**A table of films that contain phosphorus with their ionisation energy, minimum direct gap and electron affinity**

For 11 films that contain phosphorus, the ionisation energy, minimum direct gap and electron affinity were calculated with PBEsol, using VASP 6.6.1, and are collected in the table that follows. The crystal structures used here had previously been relaxed with PBE.

```
crystal           crystal structure                    film  ionisation energy (eV)  minimum direct gap (eV)  electron affinity (eV)
AlPO4(001)                     P2_1                   4.5 Å                   8.283                     5.49                     2.8
Li3PSe2S2(110)                 Fmm2                  14.4 Å                   5.967                     2.10                     3.9
Al2Ga3P5(11-20)                 R3m                   3.9 Å                   5.796                     2.07                     3.8
Al3B2P5(100)                   Imm2                   7.2 Å                   5.509                     1.02                     4.6
Al2AsP(010)                      Cm                   6.0 Å                   5.483                     0.33                     5.2
ZnGeP2(110)                   I-42d                   7.8 Å                   5.340                     1.06                     4.7
In5AsP4(11-20)                  R3m                   8.5 Å                   5.180                     1.08                     4.1
GaIn2As2P(11-20)               P3m1                   6.3 Å                   5.110                     0.82                     4.6
In3SbP2(100)                  I-4m2                   4.4 Å                   4.774                     0.99                     3.8
In5Sb3P2(110)                     –  12 Å, P at the surface                   4.766                     0.25                     4.5
B6As2PN3(10-10)                P31m                   8.9 Å                   4.538                     0.94                     4.2
```

A general tendency may be observed here: the higher the ionisation energy, the larger, as a rule, the minimum direct gap. One exception is Al2AsP(010). Its ionisation energy of 5.483 eV exceeds the 4.774 eV of In3SbP2(100), while its minimum direct gap, at 0.33 eV, is smaller than that of In3SbP2(100), at 0.99 eV. Consider, too, Al3B2P5(100) and In5AsP4(11-20). Here Al3B2P5(100) has the higher ionisation energy, 5.509 eV against 5.180 eV, while its minimum direct gap of 1.02 eV is smaller than that of In5AsP4(11-20) (1.08 eV). The mean ionisation energy is 6.268 eV among the 4 crystals that contain aluminium and 5.096 eV among the rest.